### Table of densities of states near the Fermi level for crystals that contain tin

What follows are calculated densities of states near the Fermi level for 8 crystals that contain tin. I did the calculations in VASP at the rSCAN level. The crystal structures I started from were relaxed with rev-vdW-DF2. The mean atomic mass I list is simply worked out from the formula of each crystal.

| crystal | mean atomic mass (u) | DOS within 0.2 eV of the Fermi level (states/eV per atom) |
|---|---|---|
| CdSnSe2 (P4/nmm) | 97.3 | 0.23 |
| CdSnO2 (P4/nmm) | 65.8 | 0.17 |
| Si3GeSn2C4 (P3m1) | 44.2 | 0.15 |
| In2GeSnTe5 (R3m) | 117.7 | 0.29 |
| MoSnSe4 (P2/m) | 88.4 | 0.50 |
| CdSnS2 (P4/nmm) | 73.8 | 0.19 |
| WSnSe4 (P2/m) | 103.1 | 0.34 |
| TaSnSe4 (P2/m) | 102.6 | 0.40 |

- There is a loose tendency for crystals with a higher mean atomic mass to have a higher density of states near the Fermi level too.
- One case that goes against this is In2GeSnTe5 and MoSnSe4: In2GeSnTe5 has the higher mean atomic mass of the two (117.7 u against 88.4 u), yet its density of states near the Fermi level of 0.29 states/eV per atom is lower than the 0.50 states/eV per atom of MoSnSe4.
- Among the 4 crystals that contain selenium, the mean density of states near the Fermi level is 0.37 states/eV per atom, compared with 0.20 states/eV per atom for the remaining ones.